### Computed Poisson's ratio, volume per atom and longitudinal speed of sound for crystals that contain zirconium

So we have 9 crystals that contain zirconium. For each, the table shows the Poisson's ratio, volume per atom and longitudinal speed of sound, calculated with rigid-ion Morse. The code was LAMMPS.

```
crystal              Poisson's ratio  volume per atom (Å³)  longitudinal speed of sound (km/s)
ZrO2 (P2_1/c)                 0.2434                11.798                                 7.9
Ba2ZrSnO6 (P4/mmm)            0.2539                14.428                                 6.7
Ba3Zr2SnO9 (P4/mmm)           0.2541                14.546                                 6.9
ZrSnO4 (P2_1/c)               0.2714                11.372                                 8.1
ZrSiGeSnO8 (Pmmm)             0.3078                10.676                                 8.6
Sc2ZrO5 (Cmc2_1)              0.3151                13.684                                 8.4
ZrO2 (I4_1/amd)               0.3460                14.248                                 7.8
ZrTi3O8 (C222)                0.3606                12.146                                 8.0
ZrGeO4 (P2/c)                 0.3675                12.204                                 7.4
```

The longitudinal speed of sound runs from 6.7 km/s for Ba2ZrSnO6 up to 8.6 km/s for ZrSiGeSnO8. Put the longitudinal speed of sound next to the volume per atom. Mostly, when one goes up, the other goes down. But look at Sc2ZrO5 and ZrO2 (P2_1/c). Sc2ZrO5 has the higher longitudinal speed of sound, 8.4 km/s against 7.9 km/s. Yet its volume per atom is larger: 13.684 Å³ against 11.798 Å³.